This page collects calculated volume per atom and density for 12 crystals that contain hafnium. The calculations used PBE as implemented in VASP.

```
crystal              volume per atom (Å³)  density (g/cm³)
Hf2SiSnO8 (Cmmm)                    11.44             7.64
Hf2Nb4C5 (C2)                       12.70             9.38
Ba3SrHf4O12 (Im-3m)                 14.60             7.99
HfTa2NbSi4 (Pmm2)                   16.47             9.40
HfMoCN (R3m)                        11.19            11.15
ZrHfCo4SiGe3 (Amm2)                 14.38             8.68
HfO2 (C2/m)                         14.65             7.95
HfSnPb2S6 (Pmm2)                    27.48             5.46
Hf2TaNbC4 (Imm2)                    11.83            11.91
HfNi3 (P6_3/mmc)                    12.93            11.38
Hf2Ti3O10 (R-3m)                    10.02             7.29
HfSnO4 (P4/mmm)                     11.15             8.97
```

Hf2TaNbC4 has the highest density, at 11.91 g/cm³. HfSnPb2S6 has the lowest, at 5.46 g/cm³. The density varies without a clear pattern when the crystals are ordered by volume per atom. Density relates directly to mass and volume per atom. Dividing the mean atomic mass in u by the volume per atom in Å³ and multiplying by 1.6605 yields the density in g/cm³.